## A comparison of densities of states near the Fermi level across crystals that contain gallium

Calculations with LDA in SIESTA 5.4.2 provide the densities of states near the Fermi level of 9 crystals that contain gallium, which are set out in the table below. The geometries were not relaxed anew here, but taken from an earlier relaxation with PBEsol. Unlike the other columns, the mean atomic mass is not calculated but simply follows from the formula of each crystal.

```
crystal               mean atomic mass (u)  DOS within 0.2 eV of the Fermi level (states/eV per atom)
YGaPb (half-Heusler)                   122                                                      0.730
HfGaNi2 (Heusler)                       91                                                      0.699
TiGaSb (Fdd2)                           80                                                      0.387
AlGaCu2Rh2Ru2 (P4mm)                    79                                                      1.245
GaInP2 (R-3m)                           62                                                      0.541
GaFeCo2 (Heusler)                       61                                                      0.380
GaAg2Si2B (P-6m2)                       59                                                      0.207
AlGa (R-3m)                             48                                                      0.401
Al2Ga2SbN3 (Pm)                         45                                                      0.167
```

Within this set, AlGaCu2Rh2Ru2 has the highest density of states near the Fermi level, at 1.245 states/eV per atom, whereas Al2Ga2SbN3 has the lowest density of states near the Fermi level, at 0.167 states/eV per atom. As a rough tendency, rather than a strict rule, the mean atomic mass is higher for those crystals whose density of states near the Fermi level is higher. AlGaCu2Rh2Ru2 runs against this tendency: its density of states near the Fermi level of 1.245 states/eV per atom is higher than that of HfGaNi2 (0.699 states/eV per atom), yet its mean atomic mass, 79 u, is lower than the 91 u found for HfGaNi2.

Calculations like these leave open whether all of the crystals can be produced, and a number of them have so far existed only on paper.